For this report I calculated the mean nearest-neighbour distance and net spin moment per atom of 10 crystals that contain selenium, using PBEsol in VASP, and the results are gathered in the table below.

| crystal | structure | mean nearest-neighbour distance (Å) | net moment per atom (μB) |
|---|---|---|---|
| Eu4Te2SeS | P4/mmm | 3.03 | 3.5 |
| TbSe | rock salt | 2.87 | 2.8 |
| Mn2TeSe | P3m1 | 2.58 | 2.5 |
| Mn6TeSe4S | P3m1 | 2.49 | 2.4 |
| MnCdSe2 | P3m1 | 2.54 | 1.2 |
| MnGaSe2I | P2/m | 2.57 | 0.9 |
| Sr2CrFeSe6 | Fm-3m | 2.62 | 0.6 |
| Nb3VSe6 | P6_322 | 2.52 | 0.2 |
| VBeAg2Se4 | I-4 | 2.33 | 0.1 |
| VGaSe4 | Cmmm | 2.45 | 0.0 |

- Looking at the net spin moment per atom, the two ends of the range are Eu4Te2SeS at 3.5 μB and VGaSe4 at 0.0 μB.
- The data suggest that the mean nearest-neighbour distance tends to increase with the net spin moment per atom, even if not every crystal follows this.
- One exception concerns Mn6TeSe4S and Sr2CrFeSe6. The net spin moment per atom is larger for Mn6TeSe4S (2.4 μB) than for Sr2CrFeSe6 (0.6 μB), while the mean nearest-neighbour distance of Mn6TeSe4S, at 2.49 Å, is smaller than that of Sr2CrFeSe6, at 2.62 Å.
- Averaged over the 3 crystals that contain tellurium, the net spin moment per atom is 2.8 μB, compared with 0.8 μB for the rest.